Data on elastic constant C44 and shear modulus for crystals of space group R3m

For 8 crystals of space group R3m, the table reports elastic constant C44 and shear modulus. All entries come from PET-OMat-S calculations run in UPET 0.3.1.

```
crystal     C44 (GPa)  shear modulus (GPa)
Ti4CrFe2Ni       79.0                66.64
Al4SbAs2P        32.2                36.05
CrCdS2            7.2                 8.50
Li4In2CoAg       17.9                20.87
Al2In3AsP4       30.2                34.18
Mn2NiAuBi2       24.5                23.20
Si4GeC5         150.1               174.61
Co3Ni3Ru         90.5               102.94
```

Sorted by elastic constant C44, the crystals fall in exactly the same order as sorted by shear modulus, without exception. Values of shear modulus range from 8.50 GPa for CrCdS2 up to 174.61 GPa for Si4GeC5.